Computed minimum direct gaps for crystals that contain lanthanum

Below are the minimum direct gaps of 11 crystals that contain lanthanum, obtained from rSCAN calculations in VASP. All structures were first relaxed with r2SCAN and then used for these calculations. The mean atomic mass requires no calculation, since the formula alone fixes it.

| crystal | minimum direct gap (eV) | mean atomic mass (u) |
|---|---|---|
| CsLaSi2O6 (P4/mmm) | 2.1 | 42.40 |
| LaAlO3 (P3m1) | 3.3 | 42.78 |
| CsLaTi2O6 (P4/mmm) | 2.1 | 46.35 |
| LaScO3 (P3m1) | 4.1 | 46.37 |
| LaScO3 (C2/m) | 3.6 | 46.37 |
| La4ZrSi2O12 (R-3) | 4.3 | 47.11 |
| La2MgO4 (I4/mmm) | 3.0 | 52.30 |
| La2ScInO6 (R3) | 5.0 | 53.36 |
| LaSO (Cmce) | 2.4 | 62.32 |
| LaBiO3 (P-3m1) | 2.9 | 79.18 |
| LaTaPb2O6 (Fm-3m) | 2.1 | 83.03 |

The mean atomic mass and the minimum direct gap show no clear relation in this table.

Not all of these crystals need be realizable, since calculations of this kind do not address synthesis, and some exist only on paper.